# Properties of crystals of space group R3m: density, maximum atomic spin moment and volume per atom

Listed here are density, maximum atomic spin moment and volume per atom for 8 crystals of space group R3m. The values were obtained from calculations with PBE in VASP. Unlike the other columns, the mean atomic mass follows from the formula alone.

```
crystal     density (g/cm³)  mean atomic mass (u)  max. spin moment of an atom (μB)  volume per atom (Å³)
GdAgS2                5.068                 82.31                              6.78                 26.97
MnCdSe2               4.869                 81.32                              4.33                 27.74
Fe3PO7                3.845                 28.23                              4.05                 12.19
CrAuS2                7.135                 78.27                              2.86                 18.22
CdFe3Sn               8.211                 79.73                              2.26                 16.12
LiFe6Ge3Sn            7.459                 61.69                              2.14                 13.73
CoNi2Cu               8.947                 59.97                              1.67                 11.13
AlNiCu3               7.399                 55.26                              0.26                 12.40
```

Crystals with a higher density mostly have a smaller maximum atomic spin moment. One exception is given by GdAgS2 and Fe3PO7, with values of density of 5.068 g/cm³ and 3.845 g/cm³ and values of maximum atomic spin moment of 6.78 μB and 4.05 μB. Here the crystal with the higher density, GdAgS2, has the larger maximum atomic spin moment.

Another exception is found for CdFe3Sn and AlNiCu3. Although CdFe3Sn has the higher density (8.211 g/cm³ against 7.399 g/cm³), its maximum atomic spin moment of 2.26 μB is larger than that of AlNiCu3 (0.26 μB). The maximum atomic spin moment ranges from 0.26 μB for AlNiCu3 to 6.78 μB for GdAgS2.